Computed values of heat capacity at 300 K, elastic constant C13 and maximum zone-centre phonon frequency without LO shift for crystals of space group I4/mmm

The following values of heat capacity at 300 K, elastic constant C13 and maximum zone-centre phonon frequency without LO shift were obtained from PBEsol calculations in VASP for 8 crystals of space group I4/mmm.

| crystal | isobaric heat capacity at 300 K (J/(K·mol of atoms)) | C13 (GPa) | max. phonon at Γ, no LO shift (cm⁻¹) |
|---|---|---|---|
| LuPd2Si2 | 23.49 | 135.1 | 486.36 |
| ScCo2Si2 | 21.74 | 113.0 | 490.41 |
| YCo2Si2 | 22.18 | 108.4 | 416.43 |
| LaCo2Si2 | 22.87 | 100.9 | 388.09 |
| LaRu2As2 | 24.60 | 86.3 | 277.30 |
| TlNi2S2 | 24.62 | 42.9 | 316.38 |
| La2Bi | 25.83 | 34.7 | 117.80 |
| TlCu2Se2 | 25.62 | 32.0 | 201.39 |

Of all crystals listed, La2Bi has the highest heat capacity at 300 K (25.83 J/(K·mol of atoms)), while ScCo2Si2 has the lowest (21.74 J/(K·mol of atoms)). The table shows a tendency for the heat capacity at 300 K to be lower in crystals whose maximum zone-centre phonon frequency without LO shift is higher. The tendency does not hold for every pair. For LuPd2Si2, the maximum zone-centre phonon frequency without LO shift is higher than for YCo2Si2 (486.36 cm⁻¹ and 416.43 cm⁻¹), but the heat capacity at 300 K is higher (23.49 J/(K·mol of atoms) and 22.18 J/(K·mol of atoms)).